Computed mean nearest-neighbour distance, formation energy and density across crystals that contain tantalum

For 12 crystals that contain tantalum, the mean nearest-neighbour distance, formation energy and density were calculated with PBEsol, using CP2K, and the results are collected in the table. Unlike the other columns, the mean atomic mass needs no calculation. It is fixed by the chemical formula.

| crystal | mean nearest-neighbour distance (Å) | formation energy (eV/atom) | density (g/cm³) | mean atomic mass (u) |
|---|---|---|---|---|
| TaAlB4 (Pmmm) | 1.956 | −0.365 | 7.976 | 42 |
| Y2TaNbO8 (P1) | 2.030 | −3.267 | 6.818 | 48 |
| Zr2HfTi4TaSi8 (Cm) | 2.514 | −0.841 | 6.359 | 60 |
| Ta2O5 (Pbam) | 1.850 | −2.900 | 6.198 | 63 |
| Ba2ZrTaO6 (P4/mmm) | 2.209 | −3.216 | 7.508 | 64 |
| TaRuN2 (P-6) | 2.032 | −0.553 | 11.903 | 78 |
| TaSiGe2 (P3m1) | 2.467 | 0.649 | 6.414 | 89 |
| HfTa7N8 (Cmmm) | 2.174 | −1.324 | 15.435 | 97 |
| TaSbSe5 (I4mm) | 2.503 | 0.142 | 3.586 | 100 |
| TaCo2Ir (P4/mmm) | 2.607 | −0.387 | 16.138 | 123 |
| Ta4Fe4Bi3Sb (P-43m) | 2.596 | 0.132 | 12.916 | 141 |
| Ta2Ag (Fmmm) | 2.789 | 0.123 | 15.022 | 157 |

The mean atomic mass and the mean nearest-neighbour distance move mostly in the same direction: a higher mean atomic mass usually goes with a larger mean nearest-neighbour distance. The tendency does not hold for HfTa7N8 compared with Zr2HfTi4TaSi8. With 97 u its mean atomic mass is higher than the 60 u of Zr2HfTi4TaSi8, while its mean nearest-neighbour distance of 2.174 Å is smaller than 2.514 Å. The largest mean nearest-neighbour distance in this set belongs to Ta2Ag (2.789 Å) and the smallest to Ta2O5 (1.850 Å).